Below are the mean nearest-neighbour distance and work function of 15 films that contain phosphorus. All values were calculated with r2SCAN using VASP.

| crystal | crystal structure | film | mean nearest-neighbour distance (Å) | work function (eV) |
|---|---|---|---|---|
| TaAsP(100) | C2/m | 16.1 Å | 2.5447 | 4.856 |
| SrPd2P2(100) | I4/mmm | 8.4 Å | 2.4813 | 3.711 |
| CrP2(100) | C2/m | 14.1 Å | 2.3011 | 4.659 |
| NbP2(100) | C2/m | 3.9 Å | 2.2976 | 4.204 |
| TaNbP2(010) | Imm2 | 10.0 Å | 2.4678 | 4.746 |
| Na3P(10-10) | P6_3/mmc | 17.1 Å | 2.7768 | 3.015 |
| GaP(001) | rock salt | 12.7 Å | 2.5077 | 4.875 |
| MoP2(010) | Cmc2_1 | 22.3 Å | 2.2640 | 4.868 |
| TaP(110) | I4_1md | 7.1 Å | 2.4535 | 4.131 |
| KNi2Sb2P2(100) | Immm | 15.7 Å | 2.4391 | 3.864 |
| Nb2PC(11-20) | P6_3/mmc | 6.5 Å | 2.2315 | 4.158 |
| TaNbAsP(010) | Imm2 | 5.1 Å | 2.4909 | 4.523 |
| Ta2NbP3(10-10) | P-62m | 14.8 Å | 2.5037 | 4.263 |
| GaBP2(11-20) | R3m | 5.3 Å | 2.0343 | 5.366 |
| NbP(11-20) | WC type | 9.9 Å | 2.4967 | 4.018 |

No clear relation between work function and mean nearest-neighbour distance can be seen in this table. Work function ranges from 3.015 eV for Na3P(10-10) to 5.366 eV for GaBP2(11-20).